Maximum zone-centre phonon frequency without LO shift and Young's modulus of crystals of two elements

Calculated values of the maximum zone-centre phonon frequency without LO shift and Young's modulus are reported for 13 crystals of two elements. SIESTA was used throughout, with PW91 as the method. No calculation is involved in the mean atomic mass, which is fixed by the formula of each compound.

```
crystal             max. phonon at Γ, no LO shift (cm⁻¹)  Young's modulus (GPa)  mean atomic mass (u)
TiAu (CsCl type)                                   128.7                     66                   122
ZrCu (CsCl type)                                   163.5                     85                    77
CdSe (zinc blende)                                 164.4                     40                    96
Ag3Au (Cu3Au type)                                 172.7                     76                   130
CuPd (CsCl type)                                   207.3                    115                    85
ZnSe (wurtzite)                                    220.7                     69                    72
ZrAs (rock salt)                                   222.0                    157                    83
CdS (zinc blende)                                  234.5                     46                    72
NiCu3 (Cu3Au type)                                 284.6                    140                    62
CoSi2 (fluorite)                                   325.8                    173                    38
InN (zinc blende)                                  426.8                    123                    64
HfN (rock salt)                                    463.7                    396                    96
ZrN (rock salt)                                    480.0                    376                    53
```

The highest Young's modulus in the table is found for HfN (396 GPa), and the lowest for CdSe (40 GPa). Crystals with a higher maximum zone-centre phonon frequency without LO shift tend to have a higher Young's modulus as well. A deviation is observed for CdS compared with ZrCu. Its maximum zone-centre phonon frequency without LO shift is higher (234.5 cm⁻¹ against 163.5 cm⁻¹), but its Young's modulus (46 GPa) is lower than that of ZrCu (85 GPa). The mean Young's modulus amounts to 310 GPa for the 3 crystals that have the rock-salt structure and to 93 GPa for the others.